## Data memo: volume per atom and maximum zone-centre phonon frequency without LO shift of crystals of three elements

Calculations with PET-OMat-S in UPET gave the volume per atom and maximum zone-centre phonon frequency without LO shift shown below for 8 crystals of three elements.

```
crystal	volume per atom (Å³)	max. phonon at Γ, no LO shift (cm⁻¹)
GeSn2Pb7 (Imm2)	39.93	174.08
CoNi2Sn6 (I4/mmm)	20.33	183.90
Ni3Ag2Sn2 (C2/m)	17.50	230.79
GaRu2Bi (P2_1)	17.08	228.68
Al6CuRu (P-6m2)	15.52	371.20
VGaC2 (P3m1)	12.22	823.44
TiRuO4 (Cmmm)	10.81	706.55
Co8BN (P-42m)	10.64	636.12
```

- Of all entries, VGaC2 has the highest maximum zone-centre phonon frequency without LO shift (823.44 cm⁻¹). The lowest belongs to GeSn2Pb7 (174.08 cm⁻¹).
- Most crystals with a larger volume per atom show a lower maximum zone-centre phonon frequency without LO shift.
- VGaC2 departs from the tendency relative to Co8BN: a larger volume per atom (12.22 Å³ against 10.64 Å³) with a higher maximum zone-centre phonon frequency without LO shift (823.44 cm⁻¹ against 636.12 cm⁻¹).
- Mean maximum zone-centre phonon frequency without LO shift: 196.26 cm⁻¹ for the 3 crystals that contain tin, 553.20 cm⁻¹ for the rest.